## Density, formation energy and volume per atom across a set of crystals that contain palladium

In MACE, with MACE-MPA-0, the density, formation energy and volume per atom were calculated for 15 crystals that contain palladium, and the table reports the results. From the formula alone follows the mean atomic mass, which is therefore not a calculated quantity.

| crystal | structure | density (g/cm³) | formation energy (eV/atom) | mean atomic mass (u) | volume per atom (Å³) |
|---|---|---|---|---|---|
| CaPdS2O | Cmcm | 4.244 | −1.07 | 45.32 | 17.7 |
| KLaPdO3 | C2/m | 5.481 | −2.12 | 55.40 | 16.8 |
| RbK3Pd6Te8 | C2 | 5.545 | −0.63 | 103.45 | 31.0 |
| Ni4Pd4Si5Ge3 | Pm | 7.543 | −0.45 | 63.67 | 14.0 |
| CoNi2PdGe4 | Pm | 8.346 | −0.31 | 71.66 | 14.3 |
| NbPdSi | P-62m | 8.393 | −0.65 | 75.80 | 15.0 |
| Fe3Pd | Immm | 8.759 | 0.05 | 68.49 | 13.0 |
| CoNiPd | P-6m2 | 9.702 | 0.11 | 74.68 | 12.8 |
| CuAgPdSn | F-43m | 9.792 | −0.14 | 99.14 | 16.8 |
| Ni2Pd | Immm | 9.882 | 0.04 | 74.60 | 12.5 |
| NiCuPdSn | Pmmm | 9.913 | −0.23 | 86.84 | 14.5 |
| CoNiPd2 | P3m1 | 10.228 | 0.06 | 82.62 | 13.4 |
| Ag4Hg4Pd | I4/mmm | 12.584 | 0.01 | 148.92 | 19.7 |
| CoNiPdPt | P2/m | 12.806 | 0.02 | 104.78 | 13.6 |
| PdIr5 | P-3m1 | 20.414 | 0.03 | 177.92 | 14.5 |

Where the formation energy is higher, the volume per atom is usually smaller. Compare Ag4Hg4Pd and Ni4Pd4Si5Ge3. Although the formation energy of Ag4Hg4Pd is higher (0.01 eV/atom against −0.45 eV/atom), its volume per atom (19.7 Å³) is larger than the 14.0 Å³ of Ni4Pd4Si5Ge3. Also at odds with the tendency are RbK3Pd6Te8 and KLaPdO3. With −0.63 eV/atom against −2.12 eV/atom, RbK3Pd6Te8 has the higher formation energy, while its volume per atom is larger (31.0 Å³ compared with 16.8 Å³ for KLaPdO3). At 31.0 Å³, the volume per atom of RbK3Pd6Te8 is the largest in the set. That of Ni2Pd, 12.5 Å³, is the smallest.